Point defects in crystals that contain phosphorus: outward shift of the neighbours, defect formation energy, maximum shift of a host atom and gap between filled and empty levels

The table below lists the outward shift of the neighbours, defect formation energy, maximum shift of a host atom and gap between filled and empty levels of 12 point defects in crystals that contain phosphorus, as calculated with PBE in the unnamed plane-wave code.

```json
[
  {"crystal": "BP", "crystal structure": "I-4m2", "defect": "P-on-B antisite, +1.5% biaxial strain in the (001) plane, cell of 32 atoms", "mean outward shift of neighbours (Å)": 0.2, "defect formation energy (eV)": 4.197, "max. shift of a host atom (Å)": 0.23, "gap between filled and empty levels (eV)": 0.00},
  {"crystal": "Ga2In2AsPN2", "crystal structure": "Pm", "defect": "In vacancy (site 4 of 4), cell of 23 atoms", "mean outward shift of neighbours (Å)": 0.4, "defect formation energy (eV)": 3.939, "max. shift of a host atom (Å)": 0.44, "gap between filled and empty levels (eV)": 0.00},
  {"crystal": "AlP", "crystal structure": "zinc blende", "defect": "P vacancy, cell of 53 atoms", "mean outward shift of neighbours (Å)": -0.1, "defect formation energy (eV)": 3.014, "max. shift of a host atom (Å)": 0.14, "gap between filled and empty levels (eV)": 0.00},
  {"crystal": "Ga4P3N", "crystal structure": "P-4m2", "defect": "P vacancy (site 1 of 2), cell of 31 atoms", "mean outward shift of neighbours (Å)": -0.1, "defect formation energy (eV)": 2.824, "max. shift of a host atom (Å)": 0.12, "gap between filled and empty levels (eV)": 0.00},
  {"crystal": "Al5Sb2As2P", "crystal structure": "Cm", "defect": "As-on-Al antisite (next to 3 As and 1 Sb), cell of 30 atoms", "mean outward shift of neighbours (Å)": 0.1, "defect formation energy (eV)": 1.922, "max. shift of a host atom (Å)": 0.15, "gap between filled and empty levels (eV)": 0.43},
  {"crystal": "Ga4Sb2AsP", "crystal structure": "Pm", "defect": "P-on-Ga antisite (site 1 of 4), cell of 32 atoms", "mean outward shift of neighbours (Å)": 0.0, "defect formation energy (eV)": 1.827, "max. shift of a host atom (Å)": 0.15, "gap between filled and empty levels (eV)": 0.00},
  {"crystal": "K4Na2Al2As3P", "crystal structure": "Cm", "defect": "As-on-Al antisite, cell of 24 atoms", "mean outward shift of neighbours (Å)": 0.1, "defect formation energy (eV)": 1.741, "max. shift of a host atom (Å)": 0.15, "gap between filled and empty levels (eV)": 0.71},
  {"crystal": "Ga2In3As2P3", "crystal structure": "Cm", "defect": "As-on-In antisite (next to 1 As and 3 P), cell of 30 atoms", "mean outward shift of neighbours (Å)": 0.0, "defect formation energy (eV)": 1.678, "max. shift of a host atom (Å)": 0.08, "gap between filled and empty levels (eV)": 0.48},
  {"crystal": "Ga3As2P", "crystal structure": "I-4m2", "defect": "As-on-P antisite, cell of 30 atoms", "mean outward shift of neighbours (Å)": 0.1, "defect formation energy (eV)": 0.127, "max. shift of a host atom (Å)": 0.07, "gap between filled and empty levels (eV)": 0.58},
  {"crystal": "GaInAsP", "crystal structure": "Cm", "defect": "P-on-As antisite (next to 1 Ga and 3 In), cell of 36 atoms", "mean outward shift of neighbours (Å)": -0.1, "defect formation energy (eV)": -0.058, "max. shift of a host atom (Å)": 0.07, "gap between filled and empty levels (eV)": 0.11},
  {"crystal": "TiVP4O14", "crystal structure": "P1", "defect": "V-on-P antisite (site 2 of 4), cell of 40 atoms", "mean outward shift of neighbours (Å)": 0.2, "defect formation energy (eV)": -0.271, "max. shift of a host atom (Å)": 0.23, "gap between filled and empty levels (eV)": 0.21},
  {"crystal": "Sc2AsPO8", "crystal structure": "I-4m2", "defect": "P-on-As antisite, cell of 48 atoms", "mean outward shift of neighbours (Å)": -0.1, "defect formation energy (eV)": -3.896, "max. shift of a host atom (Å)": 0.16, "gap between filled and empty levels (eV)": 4.00}
]
```

As the defect formation energy increases, the gap between filled and empty levels mostly decreases. Compare the As-on-Al antisite in K4Na2Al2As3P with the V-on-P antisite in TiVP4O14. The defect formation energy is higher for the As-on-Al antisite in K4Na2Al2As3P (1.741 eV, against -0.271 eV), while the gap between filled and empty levels of the As-on-Al antisite in K4Na2Al2As3P is larger (0.71 eV, against 0.21 eV).